Using VASP at the PBEsol level, we obtain the maximum zone-centre phonon frequency without LO shift and formation energy for 11 crystals of three elements. The table below summarizes them. Unlike the other columns, the mean atomic mass requires no calculation, since the formula determines it.

```json
[
  {"crystal": "ZrTiSi2", "structure": "Pmc2_1", "max. phonon at Γ, no LO shift (cm⁻¹)": 439, "formation energy (eV/atom)": -0.898, "mean atomic mass (u)": 48.82},
  {"crystal": "MgHg3O4", "structure": "P3m1", "max. phonon at Γ, no LO shift (cm⁻¹)": 580, "formation energy (eV/atom)": -0.811, "mean atomic mass (u)": 86.26},
  {"crystal": "BaPd2Sb2", "structure": "P4/mmm", "max. phonon at Γ, no LO shift (cm⁻¹)": 189, "formation energy (eV/atom)": -0.703, "mean atomic mass (u)": 118.74},
  {"crystal": "ScVO4", "structure": "Cmcm", "max. phonon at Γ, no LO shift (cm⁻¹)": 936, "formation energy (eV/atom)": -2.958, "mean atomic mass (u)": 26.65},
  {"crystal": "ZrSiO4", "structure": "Pmmm", "max. phonon at Γ, no LO shift (cm⁻¹)": 922, "formation energy (eV/atom)": -2.852, "mean atomic mass (u)": 30.55},
  {"crystal": "KNbO3", "structure": "Amm2", "max. phonon at Γ, no LO shift (cm⁻¹)": 574, "formation energy (eV/atom)": -2.646, "mean atomic mass (u)": 36.00},
  {"crystal": "NaSrAs", "structure": "P-62m", "max. phonon at Γ, no LO shift (cm⁻¹)": 217, "formation energy (eV/atom)": -0.872, "mean atomic mass (u)": 61.84},
  {"crystal": "Mg2GeO4", "structure": "I-42d", "max. phonon at Γ, no LO shift (cm⁻¹)": 754, "formation energy (eV/atom)": -2.380, "mean atomic mass (u)": 26.46},
  {"crystal": "In4N3Cl3", "structure": "Cm", "max. phonon at Γ, no LO shift (cm⁻¹)": 734, "formation energy (eV/atom)": -0.166, "mean atomic mass (u)": 60.77},
  {"crystal": "ZnAl2Se4", "structure": "spinel", "max. phonon at Γ, no LO shift (cm⁻¹)": 384, "formation energy (eV/atom)": -0.808, "mean atomic mass (u)": 62.18},
  {"crystal": "Zn4CdS5", "structure": "I-4m2", "max. phonon at Γ, no LO shift (cm⁻¹)": 329, "formation energy (eV/atom)": -0.766, "mean atomic mass (u)": 53.42}
]
```

The formation energy spans a range from −2.958 eV/atom for ScVO4 to −0.166 eV/atom for In4N3Cl3. The mean atomic mass and the formation energy largely move together: where the mean atomic mass is higher, the formation energy is usually higher too. MgHg3O4 and In4N3Cl3 depart from the trend. With a mean atomic mass of 86.26 u, MgHg3O4 exceeds In4N3Cl3 (60.77 u), yet the formation energy of MgHg3O4, −0.811 eV/atom, is lower than that of In4N3Cl3, −0.166 eV/atom. For the 5 crystals that contain oxygen, the formation energy averages −2.329 eV/atom. The remaining crystals average −0.702 eV/atom.